Table of distance to the site's neighbours, change in volume per atom and maximum gap near the Fermi level: point defects in crystals that contain zinc

Listed here are the distance to the site's neighbours, change in volume per atom and maximum gap near the Fermi level of 9 point defects in crystals that contain zinc, as obtained from PBEsol calculations run in VASP 6.6.1.

```
crystal,crystal structure,defect,mean distance to neighbours (Å),change in volume (%),max. gap near the Fermi level (eV)
ZnCdTeSe,Pmm2,12.5% In,2.7648,1.21,0.343
Mg5Zn2O7,R-3m,6.67% Al,1.9754,1.24,2.829
Zn2CdHgS4,R3m,"Se-doped, cell of 32 atoms",2.5491,0.89,0.507
Zn3SeS2,R3m,8.33% Cl,2.5394,2.13,1.383
Mg6ZnCdO8,P4/mmm,"As-doped, cell of 32 atoms",2.7477,15.83,0.934
RbZnF3,cubic perovskite,"Cd-doped, cell of 40 atoms",2.1906,3.01,3.440
MgZnAl4O8,F-43m,"Cl-doped, cell of 28 atoms",2.3769,6.04,3.917
ZnS,zinc blende,6.25% P,2.2860,0.05,1.928
Zn2SeS,P3m1,"In-doped, cell of 36 atoms",2.6223,2.39,1.267
```

As a rule, the maximum gap near the Fermi level is smaller where the distance to the site's neighbours is larger, though the rule is not strict. One exception is Cl-doped MgZnAl4O8. Its distance to the site's neighbours is larger than that of Mg5Zn2O7 with 6.67% Al (2.3769 Å against 1.9754 Å), and still its maximum gap near the Fermi level, at 3.917 eV, is larger than that of Mg5Zn2O7 with 6.67% Al, at 2.829 eV.

Averaged over the 3 crystals that contain cadmium, the maximum gap near the Fermi level is 0.595 eV. The remaining crystals give a mean of 2.461 eV. No crystal in the table exceeds the maximum gap near the Fermi level of Cl-doped MgZnAl4O8, which is 3.917 eV, and none falls below that of ZnCdTeSe with 12.5% In, which is 0.343 eV.